Band gaps of crystals of space group P4/mmm

This table gives band gaps for 9 crystals of space group P4/mmm. They were computed in CP2K at the PBE+D3 level. All calculations use crystal structures relaxed previously with PBEsol. Mean atomic masses come from the formulas, not from the calculations.

| crystal | band gap (eV) | mean atomic mass (u) |
|---|---|---|
| CsKPb2Br6 | 1.39 | 106.58 |
| CsNaPb2Br6 | 1.41 | 104.97 |
| CsLiPb2Br6 | 1.44 | 103.37 |
| BaSrLi2Br6 | 3.30 | 71.83 |
| Ba2SnPbO6 | 0.00 | 69.66 |
| KLaCd2O4 | 0.00 | 58.35 |
| Ca2Cd2SO3 | 0.00 | 48.13 |
| Mg2Cd2SO3 | 0.25 | 44.19 |
| BaSrLi2H6 | 1.96 | 24.49 |

Within this table, the mean atomic mass does not follow the band gap in any clear way. Replacing one element with the next heavier one of its group lowers the band gap each time: CsLiPb2Br6 1.44 eV, CsNaPb2Br6 1.41 eV, CsKPb2Br6 1.39 eV. Averaged over the 4 crystals that contain oxygen, the band gap is 0.06 eV. For the rest it is 1.90 eV.

The band gaps given here come from PBE+D3, which usually yields values below measured gaps. Calculations of this kind do not show whether all of these crystals can be made. Some exist only on paper.